The following table contains calculated values: the substitution energy, change in volume per atom and distance to the site's neighbours of 12 point defects in crystals that contain magnesium, obtained with PET-MAD-S 1.6 in UPET 0.3.1.

```
crystal      crystal structure                      defect  substitution energy (eV)  change in volume (%)  mean distance to neighbours (Å)
Li2Mg3As2S              P4/mmm   P-doped, cell of 32 atoms                       2.1                 0.813                            2.564
CaMg2                 P6_3/mmc  Hf-doped, cell of 36 atoms                       1.8                -2.986                            3.560
Mg3Cu2As2Te             P4/mmm  Bi-doped, cell of 32 atoms                       1.7                 0.654                            2.812
MgGa2O4                 spinel  Ge-doped, cell of 28 atoms                       1.6                -0.026                            1.926
Mg2Cd4TeSe5               P3m1  Zn-doped, cell of 48 atoms                       1.4                -0.602                            2.567
MgIn3               Cu3Au type  Zn-doped, cell of 32 atoms                       0.6                -0.456                            3.200
CaMgZn4As4                P2/m  Lu-doped, cell of 40 atoms                       0.3                -0.665                            2.895
Mg2Sc                 P6_3/mmc  Li-doped, cell of 24 atoms                       0.1                -0.556                            3.222
Mg2Ag                   I4/mmm  Cd-doped, cell of 27 atoms                       0.0                -0.354                            3.142
Mg2ZnCdO4                   Cm  In-doped, cell of 32 atoms                      -0.2                 0.346                            2.186
Mg2Zn3CdO6                  Cm  La-doped, cell of 36 atoms                      -0.4                 3.637                            2.274
MgAl7                     R-3m  Ag-doped, cell of 32 atoms                      -0.5                -0.986                            2.906
```

A tendency can be seen in the table: a larger distance to the site's neighbours mostly comes with a smaller change in volume per atom. Not every pair follows this pattern. For P-doped Li2Mg3As2S the distance to the site's neighbours is 2.564 Å and for Ge-doped MgGa2O4 it is 1.926 Å, so P-doped Li2Mg3As2S has the larger distance to the site's neighbours, yet the change in volume per atom of P-doped Li2Mg3As2S, 0.813 %, is larger than the -0.026 % of Ge-doped MgGa2O4. La-doped Mg2Zn3CdO6 shows the largest change in volume per atom in the table (3.637 %), while the smallest belongs to Hf-doped CaMg2 (-2.986 %).

The energies listed are for neutral defects, where atoms are exchanged with the pure elements.